Crystals of space group Pmn2_1 and their calculated minimum direct gap, density and volume per atom

The following table summarises the minimum direct gap, density and volume per atom obtained so far for 7 crystals of space group Pmn2_1. Every value comes from a calculation with PBEsol, run in Quantum ESPRESSO 7.5.

```
crystal  minimum direct gap (eV)  density (g/cm³)  volume per atom (Å³)
OsSnTe                      0.77            11.15                 21.68
OsSnSe                      0.87            11.09                 19.36
OsSnS                       0.92            10.56                 17.87
CdPbS2                      1.44             6.75                 23.59
AlInP2                      1.45             3.73                 22.69
AlGaO3                      2.49             3.39                 14.17
ScNbO4                      2.63             4.95                 11.30
```

Among these crystals, ScNbO4 has the largest minimum direct gap, at 2.63 eV, while OsSnTe has the smallest, at 0.77 eV. In most cases, the crystals whose minimum direct gap is larger are those whose density is lower.

This tendency does not hold everywhere. ScNbO4 has a larger minimum direct gap than AlInP2 (2.63 eV against 1.45 eV), yet its density of 4.95 g/cm³ is higher than the 3.73 g/cm³ of AlInP2. For the rest of the table the mean minimum direct gap is 2.00 eV, whereas for the 3 crystals that contain tin it is 0.85 eV.